## Transverse speed of sound and elastic constant C44 computed for a set of crystals of space group P3m1

The values of transverse speed of sound and elastic constant C44 shown here for 7 crystals of space group P3m1 were obtained from calculations with PET-OMat-S, run in UPET 0.3.1. The mean atomic mass in the table comes from the formula of each crystal rather than from the calculations.

```
crystal       mean atomic mass (u)  transverse speed of sound (km/s)  C44 (GPa)
Zr2HfTaNb2N6                  67.6                             3.276     167.11
HfMoN                         96.1                             2.959      82.77
CoNi2Cu2Rh                    67.7                             2.891      66.77
NbMoN                         67.6                             3.064      51.77
In3AsPN                       77.4                             2.231      24.98
CuAgSnBi                     124.8                             1.253      18.60
CdSnTeSe                     109.4                             1.262      10.82
```

The elastic constant C44 ranges from 10.82 GPa for CdSnTeSe to 167.11 GPa for Zr2HfTaNb2N6. In most pairs of crystals, the one with the higher elastic constant C44 also has the higher transverse speed of sound. The tendency does not hold for HfMoN and NbMoN. Although the elastic constant C44 of HfMoN is higher (82.77 GPa compared with 51.77 GPa), its transverse speed of sound of 2.959 km/s is lower than the 3.064 km/s of NbMoN. Averaged over the 4 crystals that contain nitrogen, the elastic constant C44 is 81.66 GPa, while the remaining crystals average 32.06 GPa.